Calculated change in volume per atom and density of states near the Fermi level for a set of point defects in crystals that contain gallium

The following table reports calculated values of the change in volume per atom and density of states near the Fermi level for 9 point defects in crystals that contain gallium, obtained at the PBE level in GPAW 26.7.0.

| crystal | crystal structure | defect | change in volume (%) | DOS within 0.4 eV of the Fermi level (states/eV per atom) |
|---|---|---|---|---|
| LiSc2Ga2 | P4/mbm | Y-doped, cell of 30 atoms | 1.50 | 0.7 |
| Nb2GaC | P6_3/mmc | 12.5% Al | 0.07 | 0.4 |
| GaInTe2 | R-3m | Sn-doped, cell of 28 atoms | 1.80 | 0.4 |
| Ti2AlGa | Pmmm | 25% Cd | 1.78 | 0.8 |
| SrGa2H2 | P-3m1 | Zr-doped, cell of 40 atoms | −3.83 | 0.2 |
| GaAu | Pnma | 25% Pt | −3.52 | 0.3 |
| GaCo | CsCl type | Ge-doped, cell of 32 atoms | 0.20 | 0.6 |
| Ga2Pt | I4/mmm | 25% Zn, −0.8% biaxial strain in the (001) plane | −0.49 | 0.4 |
| Ga2SbAs | R3m | 25% Sn | −0.10 | 0.2 |

The data suggest that the change in volume per atom is generally larger in crystals whose density of states near the Fermi level is higher. One departure from the trend concerns Y-doped LiSc2Ga2 and Sn-doped GaInTe2. Although the density of states near the Fermi level of Y-doped LiSc2Ga2 is higher, at 0.7 states/eV per atom compared with 0.4 states/eV per atom, its change in volume per atom is smaller, 1.50 % against 1.80 %.